Calculated values of gap between filled and empty levels and defect formation energy are given below for 20 point defects in crystals that contain tellurium. All were obtained with PBEsol using GPAW.

| crystal | crystal structure | defect | gap between filled and empty levels (eV) | defect formation energy (eV) |
|---|---|---|---|---|
| Ge2TeSe | Cm | Se-on-Te antisite (site 1 of 3), cell of 36 atoms | 0.249 | -0.323 |
| CdPbTeSe | R3m | Se-on-Te antisite, +3% biaxial strain in the (0001) plane, cell of 28 atoms | 0.129 | -0.294 |
| GeSnTeS | R3m | S-on-Te antisite, cell of 28 atoms | 0.224 | -0.243 |
| Cd6TeSe2S3 | Cm | S-on-Se antisite (site 2 of 2), cell of 36 atoms | 0.416 | -0.131 |
| ZnCdTeSe | R3m | Cd-on-Zn antisite, cell of 28 atoms | 0.633 | 0.174 |
| Cd2TeS | P-4m2 | S interstitial, cell of 33 atoms | 0.671 | 0.616 |
| Hf2Te3S3 | – | Te-on-S antisite (site 3 of 3), sheet, cell of 32 atoms | 0.000 | 0.889 |
| GeSb2Te4 | – | Sb vacancy (site 1 of 2), sheet, cell of 27 atoms | 0.000 | 0.896 |
| BaLi3GaTe4 | P-43m | Te vacancy, cell of 35 atoms | 0.847 | 1.046 |
| Bi4P2Te5Se | P3m1 | Te vacancy (site 2 of 5), cell of 35 atoms | 0.000 | 1.333 |
| PbTe | rock salt | Pb vacancy, cell of 31 atoms | 0.000 | 1.464 |
| InBi2SbTe6 | – | Te vacancy (next to 3 Bi, 1 In and 2 Sb), sheet, cell of 19 atoms | 0.000 | 1.581 |
| CrGeTe3 | – | Te vacancy, sheet, cell of 29 atoms | 0.081 | 1.581 |
| BaSrGa4Te8 | C2 | Te vacancy (site 2 of 4), cell of 27 atoms | 0.369 | 1.792 |
| Zn5TeSeS3 | Imm2 | Zn vacancy (site 2 of 5), cell of 29 atoms | 0.273 | 2.033 |
| TaNbTe8 | P422 | Nb vacancy, cell of 39 atoms | 0.000 | 2.263 |
| CsGaTe2 | C2/c | Cs vacancy (10-fold site), cell of 31 atoms | 0.000 | 2.938 |
| Cd4TeSeS2 | R3m | Cd vacancy (next to 1 S and 3 Se), cell of 31 atoms | 0.000 | 2.957 |
| Zn5Te3S2 | R3m | Zn-on-Te antisite (site 3 of 3), cell of 30 atoms | 0.363 | 3.128 |
| Mg2Zn4Te3Se3 | P3m1 | Se vacancy (site 2 of 3), cell of 35 atoms | 1.022 | 3.147 |

A close match in the defect formation energy is found between the Zn-on-Te antisite in Zn5Te3S2 and the Se vacancy in Mg2Zn4Te3Se3 (3.128 eV and 3.147 eV). Their gaps between filled and empty levels, 0.363 eV and 1.022 eV, are clearly apart. No clear relation between the defect formation energy and the gap between filled and empty levels is apparent in this table. The mean gap between filled and empty levels amounts to 0.573 eV among the 4 crystals that contain zinc and to 0.187 eV among the rest.